This table gives calculated values, not measured ones: the longitudinal speed of sound and elastic constant C44 of 14 crystals that contain selenium, obtained with PBEsol in VASP.

| crystal | structure | longitudinal speed of sound (km/s) | C44 (GPa) |
|---|---|---|---|
| SeO3 | R-3c | 7.3 | 190.35 |
| AlCuSe2 | I-42d | 4.8 | 40.45 |
| HfGeSe | P4/nmm | 4.8 | 85.19 |
| Ge4Te3Se | Pm-3m | 4.3 | 27.77 |
| CaSn3Se4 | Pm-3m | 4.1 | 17.09 |
| EuSe | rock salt | 3.7 | 23.65 |
| Cd2SeO | P-4m2 | 3.7 | 14.14 |
| Cd3Hg3SeS5 | P3m1 | 3.6 | 13.46 |
| ZnCd2HgSe4 | P-4m2 | 3.5 | 24.45 |
| Cd4Te3Se | P4/mmm | 3.5 | 18.10 |
| CaSe3C | R-3c | 3.5 | 13.49 |
| BaAg2Se2 | I4/mmm | 3.5 | 17.49 |
| ZnHgSe2 | R3m | 3.4 | 17.76 |
| Na4SrSe2I2 | P4/mmm | 2.8 | 5.25 |

Crystals with a higher longitudinal speed of sound mostly have a higher elastic constant C44 as well. Counter to this tendency, the elastic constant C44 of CaSn3Se4 (17.09 GPa) is lower than that of ZnCd2HgSe4 (24.45 GPa), even though the longitudinal speed of sound of CaSn3Se4 is higher (4.1 km/s vs 3.5 km/s).

Cd3Hg3SeS5 and ZnHgSe2 also depart from the tendency: Cd3Hg3SeS5 has the higher longitudinal speed of sound (3.6 km/s against 3.4 km/s), yet its elastic constant C44 is lower (13.46 GPa against 17.76 GPa). The elastic constant C44 ranges from 5.25 GPa for Na4SrSe2I2 to 190.35 GPa for SeO3.